The density, band gap and volume per atom given here for 10 crystals of space group R3m that contain sulfur were obtained by calculation, using r2SCAN+D3(BJ) as implemented in VASP.

```
crystal,density (g/cm³),band gap (eV),volume per atom (Å³)
VS2,3.8,0.0,16.7
TiMoS4,4.1,0.0,18.3
TiWS4,5.4,0.0,18.4
MoSeS,6.0,0.9,19.0
NbS2,4.5,0.0,19.4
TaS2,7.0,0.0,19.4
HfMoS4,5.7,0.0,19.7
PtSeS,8.3,0.5,20.4
PtTeS,9.1,0.0,21.7
GaHgSeS,6.6,0.0,23.8
```

As a general tendency, the volume per atom is larger where the density is higher. PtSeS and GaHgSeS go against this tendency. The density of PtSeS (8.3 g/cm³) is higher than that of GaHgSeS (6.6 g/cm³), yet its volume per atom (20.4 Å³) is smaller than the volume per atom of GaHgSeS (23.8 Å³). A crystal's density equals its mean atomic mass divided by its volume per atom. In units of u and Å³, a factor of 1.6605 converts this to g/cm³. The volume per atom ranges from 16.7 Å³ for VS2 to 23.8 Å³ for GaHgSeS. The mean volume per atom is 21.1 Å³ for the 3 crystals that contain selenium and 19.1 Å³ for all the others.